For this screening we calculated the density of states near the Fermi level and mean nearest-neighbour distance of 12 crystals that contain arsenic using LDA as implemented in VASP, and the results are collected in the table. Unlike the other columns, the mean atomic mass is taken straight from the formula.

```
crystal      structure  mean atomic mass (u)  DOS within 0.2 eV of the Fermi level (states/eV per atom)  mean nearest-neighbour distance (Å)
AlB3AsN3          P3m1                    22                                                      0.108                                1.695
Al2GaAsN2        I-4m2                    38                                                      0.147                                2.018
Al2Ga3As2N3        R3m                    45                                                      0.185                                2.048
Ga2InAsN2         P3m1                    60                                                      0.116                                2.078
Cu3AsSe3S          R3m                    67                                                      0.377                                2.278
Fe4As            Pm-3m                    60                                                      1.334                                2.279
NbAs         rock salt                    84                                                      0.852                                2.594
AlAgPbAs2         Pmmm                    98                                                      0.373                                2.648
LaPd2As2        I4/mmm                   100                                                      0.312                                2.653
InAu2As         Pmn2_1                   146                                                      0.354                                2.666
TaAs2           I4/mmm                   110                                                      0.432                                2.742
AsTe2        CdI2 type                   110                                                      0.617                                2.898
```

- The largest mean nearest-neighbour distance belongs to AsTe2 and the smallest mean nearest-neighbour distance to AlB3AsN3, with 2.898 Å and 1.695 Å respectively.
- Crystals with a larger mean nearest-neighbour distance mostly have a higher mean atomic mass as well, though the trend is not strict.
- Not every crystal fits, though. AsTe2 has a mean nearest-neighbour distance of 2.898 Å against 2.666 Å for InAu2As, but its mean atomic mass, at 110 u, is lower than the 146 u of InAu2As.